This table lists the density, volume per atom and formation energy of 9 crystals that contain tungsten, calculated with PBEsol in VASP.

\begin{tabular}{lrrr}
\hline
crystal & density (g/cm³) & volume per atom (Å³) & formation energy (eV/atom) \\
\hline
Ta3NbWC5 (Imm2) & 13.50 & 10.8 & -0.494 \\
NbW2CN2 (Amm2) & 13.42 & 10.3 & -0.560 \\
ZrWGe2 (Pmmn) & 10.48 & 16.6 & -0.152 \\
Nb2WMoO8 (Pmmm) & 7.27 & 11.3 & -2.300 \\
Na2W3O9 (P-3m1) & 7.16 & 12.3 & -2.246 \\
Ti2NbWO8 (C222) & 6.20 & 11.2 & -2.665 \\
WMo2O9 (P-3m1) & 5.26 & 13.7 & -2.026 \\
Ti2Al9W (P4/mmm) & 4.73 & 15.3 & -0.236 \\
K2AgWCl6 (Fm-3m) & 3.83 & 25.3 & -1.032 \\
\hline
\end{tabular}

The density and the volume per atom broadly move in opposite directions: where the density is higher, the volume per atom is usually smaller. One case that departs from this is ZrWGe2, whose density of 10.48 g/cm³ exceeds the 6.20 g/cm³ of Ti2NbWO8, while its volume per atom of 16.6 Å³ is larger than the 11.2 Å³ of Ti2NbWO8.

That ZrWGe2 is denser than Ti2NbWO8 while having more volume per atom is explained by the mass of its atoms. On average they weigh 105.1 u, against 41.7 u in Ti2NbWO8. The mean volume per atom is 10.9 Å³ for the 4 crystals that contain niobium and 16.6 Å³ for the rest of the table.